The following table gives the maximum atomic spin moment and gap between filled and empty levels for 9 point defects in crystals that contain oxygen. Every entry is the result of a WC calculation performed with Quantum ESPRESSO. I did not relax the structures with the method used for the properties but beforehand, with r2SCAN.

```
crystal  crystal structure                      defect  max. spin moment of an atom (μB)  gap between filled and empty levels (eV)
Si3GeO8                 C2  Ga-doped, cell of 24 atoms                             0.134                                     0.000
KAlSiO4               P6_3  Sb-doped, cell of 42 atoms                             0.156                                     0.549
YAlO3                 Pnma  Pb-doped, cell of 40 atoms                             0.158                                     0.213
Li3TaO4              I-43m  Zn-doped, cell of 32 atoms                             0.166                                     0.154
SrO2                  Cmcm  La-doped, cell of 36 atoms                             0.348                                     1.020
SrTiO3    cubic perovskite  Ir-doped, cell of 40 atoms                             0.425                                     0.000
LaAlO3                R-3c                      25% Ru                             0.547                                     0.000
PbTiO3                P4mm  Ru-doped, cell of 40 atoms                             1.196                                     0.534
BiFeO3                 R3c  Pd-doped, cell of 30 atoms                             3.475                                     0.000
```

I have looked for a pattern linking maximum atomic spin moment and gap between filled and empty levels in these data and found none that is clear.